**Maximum atomic spin moment and maximum atomic orbital moment in point defects in crystals that contain silicon**

We use VASP 6.6.1 to calculate, with PBEsol+SOC, the maximum atomic spin moment and maximum atomic orbital moment of 14 point defects in crystals that contain silicon. The table collects the results. The structures come from an earlier relaxation with HSE06.

<table>
<tr><th>crystal</th><th>crystal structure</th><th>defect</th><th>max. spin moment of an atom (μB)</th><th>max. orbital moment of an atom (μB)</th></tr>
<tr><td>Ni2SiO4</td><td>spinel</td><td>Pt-doped, cell of 28 atoms</td><td>1.6</td><td>0.147</td></tr>
<tr><td>CdSiP2</td><td>I-42d</td><td>Ti-doped, cell of 40 atoms</td><td>1.2</td><td>0.022</td></tr>
<tr><td>Cu2SiS3</td><td>Cc</td><td>25% V</td><td>1.1</td><td>0.016</td></tr>
<tr><td>HfSiO4</td><td>I4_1/amd</td><td>25% V</td><td>1.0</td><td>0.036</td></tr>
<tr><td>ZrSiO4</td><td>I4_1/amd</td><td>V-doped, cell of 48 atoms</td><td>1.0</td><td>0.033</td></tr>
<tr><td>Si3Bi2O9</td><td>P6_3/m</td><td>Ti-doped, cell of 28 atoms</td><td>0.8</td><td>0.003</td></tr>
<tr><td>Lu2Si2O7</td><td>P4_12_12</td><td>Si vacancy, cell of 43 atoms</td><td>0.7</td><td>0.007</td></tr>
<tr><td>Si2N2O</td><td>Cmc2_1</td><td>middle pair of Nb dopants, cell of 40 atoms</td><td>0.7</td><td>0.026</td></tr>
<tr><td>SiN2</td><td>Pa-3</td><td>Co-doped, cell of 48 atoms</td><td>0.6</td><td>0.003</td></tr>
<tr><td>SiO2</td><td>P4_12_12</td><td>25% Nb</td><td>0.6</td><td>0.000</td></tr>
<tr><td>Y2Si2O7</td><td>C2/m</td><td>B-doped, cell of 33 atoms</td><td>0.5</td><td>0.003</td></tr>
<tr><td>SiGe4SnN8</td><td>I-4</td><td>Ge vacancy, cell of 27 atoms</td><td>0.5</td><td>0.002</td></tr>
<tr><td>ZnSiO3</td><td>R3m</td><td>4.76% N</td><td>0.5</td><td>0.000</td></tr>
<tr><td>Si3N4</td><td>P31c</td><td>Mg-doped, cell of 28 atoms</td><td>0.4</td><td>0.000</td></tr>
</table>

Where the maximum atomic orbital moment is larger, the maximum atomic spin moment tends to be larger too. HfSiO4 with 25% V and Ti-doped CdSiP2 break the tendency. The maximum atomic orbital moment is larger for HfSiO4 with 25% V (0.036 μB, against 0.022 μB), while the maximum atomic spin moment is smaller for HfSiO4 with 25% V (1.0 μB, against 1.2 μB). We find a further counterexample in B-doped Y2Si2O7 and SiO2 with 25% Nb. The maximum atomic orbital moment of B-doped Y2Si2O7 is larger (0.003 μB compared with 0.000 μB), but the maximum atomic spin moment of B-doped Y2Si2O7 is smaller than that of SiO2 with 25% Nb, at 0.5 μB against 0.6 μB.